The following table gives calculated values for 6 crystals of space group Fmmm that contain cobalt. The density of states near the Fermi level and maximum atomic spin moment were computed with PBEsol, and all runs were performed with FLEUR.

```
crystal    DOS within 0.2 eV of the Fermi level (states/eV per atom)  max. spin moment of an atom (μB)
Fe2Co3Pd3                                                        0.8                             2.901
Fe4Co                                                            1.0                             2.412
Fe3Co2                                                           1.2                             2.408
Co7Pd                                                            1.1                             1.746
Co7Ir                                                            1.4                             1.683
CoNiB                                                            0.8                             0.600
```

The largest maximum atomic spin moment in the table belongs to Fe2Co3Pd3 (2.901 μB), the smallest to CoNiB (0.600 μB). A comparison of maximum atomic spin moment and density of states near the Fermi level across the table reveals no clear trend. Averaged over the 3 crystals that contain iron, the maximum atomic spin moment is 2.574 μB. For the remaining crystals the mean is 1.343 μB.